Using tblite at the GFN1-xTB level, the distance to the site's neighbours and change in volume per atom were worked out for 11 point defects in crystals that contain phosphorus, as the table shows.

| crystal | crystal structure | defect | mean distance to neighbours (Å) | change in volume (%) |
|---|---|---|---|---|
| In3AsP2 | I-4m2 | Te-doped, cell of 30 atoms | 2.85 | 2.38 |
| In5As2P3 | Cm | 16.7% Sn | 2.78 | 3.04 |
| AlP | wurtzite | 25% Sn | 2.64 | 3.53 |
| GaIn3P4 | R3m | 25% Se | 2.60 | 5.78 |
| Al3Ga3As2P4 | Pmm2 | Sb-doped, cell of 24 atoms | 2.60 | 1.49 |
| AlInP2 | R3m | 25% Sn | 2.59 | −0.33 |
| Ga2AsP | Cm | 25% S | 2.51 | 2.73 |
| Al5In2P7 | R3m | Ge-doped, cell of 42 atoms | 2.46 | −0.13 |
| GaIn6P7 | R3m | 16.7% Ge | 2.43 | −2.95 |
| Ga4As3P | Cm | 6.25% Si | 2.37 | 0.51 |
| Al4As3P | Amm2 | 5.56% C | 2.05 | −2.20 |

At one end of the range was GaIn3P4 with 25% Se, with a change in volume per atom of 5.78 %. At the other was GaIn6P7 with 16.7% Ge, with −2.95 %. Crystals with a larger change in volume per atom mostly had a larger distance to the site's neighbours as well. The tendency did not hold for GaIn3P4 with 25% Se and Te-doped In3AsP2. Although GaIn3P4 with 25% Se had the larger change in volume per atom, 5.78 % against 2.38 %, its distance to the site's neighbours was smaller (2.60 Å against 2.85 Å).